### Young's modulus, density, bulk modulus and maximum zone-centre phonon frequency without LO shift of crystals that contain strontium

Listed below are the Young's modulus, density, bulk modulus and maximum zone-centre phonon frequency without LO shift of 10 crystals that contain strontium, as calculated using SevenNet-l3i5 and the SevenNet 0.13.0 code.

```
crystal             Young's modulus (GPa)  density (g/cm³)  bulk modulus (GPa)  max. phonon at Γ, no LO shift (cm⁻¹)
Sr2PdSe3 (Immm)                     52.05             5.14                45.5                                   189
SrHf2PbO6 (P4/mmm)                 223.09             8.70               164.5                                   734
SrZnTeO (Cmcm)                      57.88             5.48                46.6                                   553
SrPbF4 (R-3m)                       75.29             5.91                66.2                                   303
SrZrSnPbO6 (Pm)                    156.73             6.83               126.1                                   712
Sr3MgO (Pm-3m)                      43.96             3.24                31.1                                   168
SrHfO2F2 (R3m)                     128.91             6.86               120.2                                   671
Sr2Cd5Cu5 (P-6m2)                   45.36             6.88                54.0                                   208
BaSrHgP2 (Cmc2_1)                   49.66             5.57                38.6                                   254
Sr4NbAsO8 (C2/m)                   123.85             5.03                93.8                                   639
```

- The maximum zone-centre phonon frequency without LO shift tends to be higher where the Young's modulus is higher, although the trend is not strict.
- One departure from the trend involves Sr2PdSe3 and Sr2Cd5Cu5: Sr2PdSe3 has the higher Young's modulus of the two (52.05 GPa versus 45.36 GPa) but the lower maximum zone-centre phonon frequency without LO shift (189 cm⁻¹ versus 208 cm⁻¹).
- Among the crystals considered, SrHf2PbO6 has the highest maximum zone-centre phonon frequency without LO shift (734 cm⁻¹) and Sr3MgO the lowest (168 cm⁻¹).